# Bulk modulus, longitudinal speed of sound and density of crystals that contain tungsten: calculated values

Calculations with LDA in GPAW gave the bulk modulus, longitudinal speed of sound and density for 8 crystals that contain tungsten, which are tabulated below.

| crystal | bulk modulus (GPa) | longitudinal speed of sound (km/s) | density (g/cm³) |
|---|---|---|---|
| WSiGe (I4mm) | 220.4 | 6.30 | 11.34 |
| Nb2WMo (P2/m) | 251.6 | 5.53 | 12.11 |
| WO3 (ReO3 type) | 260.8 | 7.83 | 7.22 |
| TaNbW2 (F-43m) | 269.2 | 4.85 | 16.58 |
| TaW2Mo (F-43m) | 296.6 | 5.26 | 17.13 |
| TaRuWMo (F-43m) | 299.6 | 5.47 | 15.46 |
| NiW3 (Cu3Au type) | 308.4 | 4.89 | 18.04 |
| W2Mo (I4/mmm) | 320.9 | 5.55 | 16.85 |

The highest bulk modulus in the table was found for W2Mo, at 320.9 GPa, and the lowest for WSiGe, at 220.4 GPa. The data showed a general tendency for the density to be higher where the bulk modulus was higher. The comparison of WO3 with WSiGe ran counter to this: a bulk modulus of 260.8 GPa against 220.4 GPa came with a density of 7.22 g/cm³ against 11.34 g/cm³, so the density of WO3 was lower.